# Point defects in crystals that contain oxygen: change in volume per atom and distance to the site's neighbours

This page collects change in volume per atom and distance to the site's neighbours for 17 point defects in crystals that contain oxygen. All values come from HSE06 calculations in the unnamed code.

| crystal | crystal structure | defect | change in volume (%) | mean distance to neighbours (Å) |
|---|---|---|---|---|
| Y2Si2O7 | C2/m | 25% Sc | -3.26 | 2.143 |
| ScTaO4 | P2/c | 25% Ir | -0.72 | 1.962 |
| WO3 | P6/mmm | 11.1% Ag | -0.12 | 1.936 |
| Bi2SeO2 | I4/mmm | Al-doped, cell of 25 atoms | -0.10 | 1.832 |
| CoPtO2 | R-3m | Ga-doped, cell of 28 atoms | -0.08 | 2.020 |
| Bi2TeO2 | I4/mmm | 10% Sb | -0.07 | 2.128 |
| InBiO3 | R3c | Ge-doped, cell of 40 atoms | -0.02 | 2.325 |
| SrTiO3 | I4/mcm | La-doped, cell of 40 atoms | 0.22 | 2.713 |
| Sr2Cu3O5 | Cmmm | Ag-doped, cell of 40 atoms | 0.72 | 2.216 |
| GaAgO2 | R-3m | 14.3% Hg | 1.43 | 2.225 |
| PbTiO3 | P4mm | Li-doped, cell of 30 atoms | 1.92 | 2.236 |
| GeO2 | P3_121 | 2.08% Se | 2.50 | 2.280 |
| ZnAg2SiO4 | Pc | Hg-doped, cell of 32 atoms | 2.61 | 2.211 |
| MgAl2O4 | spinel | Se-doped, cell of 56 atoms | 2.78 | 2.357 |
| MgO | rock salt | Pb-doped, cell of 54 atoms | 4.08 | 2.336 |
| CaTiO3 | Pnma | S-doped, cell of 40 atoms | 4.65 | 2.285 |
| Y2O3 | P-3m1 | 5.56% As | 7.34 | 2.730 |

The table places Y2O3 with 5.56% As at one end of the distance to the site's neighbours range, with 2.730 Å, and Al-doped Bi2SeO2 at the other, with 1.832 Å. As a rule, where the distance to the site's neighbours is larger, the change in volume per atom is larger too.

One departure is seen for Ge-doped InBiO3, whose distance to the site's neighbours of 2.325 Å is larger than the 2.211 Å of Hg-doped ZnAg2SiO4, while its change in volume per atom of -0.02 % is smaller than the 2.61 % of Hg-doped ZnAg2SiO4. La-doped SrTiO3 and GeO2 with 2.08% Se likewise go against it. With 2.713 Å, La-doped SrTiO3 has a larger distance to the site's neighbours than GeO2 with 2.08% Se with 2.280 Å, yet the change in volume per atom of La-doped SrTiO3 (0.22 %) is smaller than that of GeO2 with 2.08% Se (2.50 %). Averaging the distance to the site's neighbours gives 2.411 Å over the 3 crystals that contain titanium and 2.193 Å over the others. With 2.713 Å and 2.730 Å, La-doped SrTiO3 and Y2O3 with 5.56% As hardly differ in distance to the site's neighbours. Their changes in volume per atom, 0.22 % and 7.34 %, differ clearly.